For 9 crystals that contain iodine, we report the minimum direct gaps as obtained from calculations with r2SCAN, run in VASP. Structural relaxation was done in a separate, earlier step with PBE+D3(BJ), and the values here were computed on the resulting structures. The mean atomic mass in the table is not a result of the calculations but follows directly from the chemical formula.

| crystal | structure | mean atomic mass (u) | minimum direct gap (eV) |
|---|---|---|---|
| BeI2 | Ibam | 88 | 4.44 |
| YIO | P4/nmm | 77 | 4.17 |
| AsI3 | P-31m | 114 | 2.12 |
| SbI3 | P-31m | 126 | 1.96 |
| Sb4Se3SI4 | Pm | 105 | 1.66 |
| AsPI4N2 | Cm | 80 | 1.61 |
| BiTeI | P6_3mc | 154 | 1.43 |
| ScCuI3Br | Cm | 95 | 0.66 |
| ZnCdAsI | R3m | 95 | 0.15 |

There is no evident connection between the minimum direct gap and the mean atomic mass of the crystals listed here. Among the crystals listed, the largest minimum direct gap belongs to BeI2 (4.44 eV) and the smallest minimum direct gap to ZnCdAsI (0.15 eV). The calculations say nothing about whether each of these crystals can be made, and a number of them exist only on paper.